For 8 crystals of space group R-3m, the effective electron mass and band gap were computed with r2SCAN in GPAW. The table shows them. These values rest on structures relaxed with PBEsol. The mean atomic masses are taken from the formulas and were not calculated.

```
crystal   mean atomic mass (u)  electron mass (mₑ)  band gap (eV)
B6P                       13.7                 0.4           2.70
Ca3As2O8                  30.6                 0.4           4.79
CuScO2                    35.1                 0.7           2.48
ZnGeN2                    41.5                 0.4           1.21
K4HgP2                    59.8                 0.3           1.35
NaBiS2                    74.0                 0.3           1.82
RbYTe2                   107.4                 0.5           1.60
YTlTe2                   137.1                 0.6           0.60
```

For this set, the mean atomic mass and the effective electron mass appear unrelated.